Below you'll find the minimum direct gaps of 12 crystals that contain oxygen. Everything was calculated in VASP 6.6.1 at the G0W0@PBE level. All structures had already been relaxed with PBEsol before these calculations. Just to be clear, the mean atomic mass comes from the formula, not from the calculations.

```
crystal     structure  mean atomic mass (u)  minimum direct gap (eV)
LiBe2BO3F2        R32                 13.53                     9.29
SiO2           Pna2_1                 20.03                     8.85
Si3GeO8            C2                 23.74                     8.08
ScAlO3            R3c                 23.99                     7.52
CaCdC2O6          R-3                 27.25                     6.92
YScTa2O8           P2                 51.98                     5.99
HfTiO4          I-4m2                 48.39                     4.30
Hf3TiO8         P-4m2                 59.28                     4.04
TiSiSn2O8       I-4m2                 36.78                     3.93
HfSiGePbO8         P2                 51.20                     2.66
Hf3GeO8         P-4m2                 61.34                     2.45
LiCoO2           R-3m                 24.47                     2.09
```

Minimum direct gap and mean atomic mass mostly pull in opposite directions in this table. One exception is YScTa2O8 against LiCoO2: YScTa2O8 has the larger minimum direct gap (5.99 eV versus 2.09 eV), but its mean atomic mass is higher, 51.98 u versus 24.47 u. If you split off the 4 crystals that contain hafnium, their average minimum direct gap is 3.36 eV, compared with 6.58 eV for the others.